## Point defects in crystals that contain molybdenum and their calculated defect formation energy, maximum shift of a host atom and outward shift of the neighbours

Below, defect formation energy, maximum shift of a host atom and outward shift of the neighbours for 10 point defects in crystals that contain molybdenum. All of it was calculated in SevenNet 0.13.0 at the SevenNet-l3i5 level.

```
crystal      crystal structure                                             defect  defect formation energy (eV)  max. shift of a host atom (Å)  mean outward shift of neighbours (Å)
Ti3Al2Mo3C4               P3m1         Ti vacancy (site 2 of 3), cell of 47 atoms                          3.53                           0.18                                   0.0
MoPBr                        –                 P vacancy, sheet, cell of 35 atoms                          2.27                           0.10                                   0.1
HfMo2              cubic Laves                Mo-on-Hf antisite, cell of 24 atoms                          1.43                           0.05                                   0.0
TiMo7N8                   P3m1         Mo vacancy (site 1 of 3), cell of 31 atoms                          1.36                           0.21                                   0.0
Al5CuWMo                P4/mmm                       Cu vacancy, cell of 31 atoms                          1.12                           0.15                                   0.0
GaMo4S8                  F-43m                Ga-on-Mo antisite, cell of 26 atoms                          1.04                           0.19                                   0.0
RuMo                   WC type                Mo-on-Ru antisite, cell of 36 atoms                          0.62                           0.02                                   0.0
W2Mo3N5                  P-6m2   W-on-Mo antisite (site 1 of 2), cell of 40 atoms                          0.47                           0.07                                   0.0
TiCo6Mo                  P-6m2  Ti-on-Co antisite (site 2 of 2), cell of 24 atoms                         -0.17                           0.17                                   0.1
W2MoN3                    Amm2   Mo-on-W antisite (site 2 of 2), cell of 30 atoms                         -0.66                           0.18                                   0.0
```

There is no clear pattern between defect formation energy and maximum shift of a host atom across these crystals. Each defect is neutral, and the energies count atoms as exchanged with the pure elements.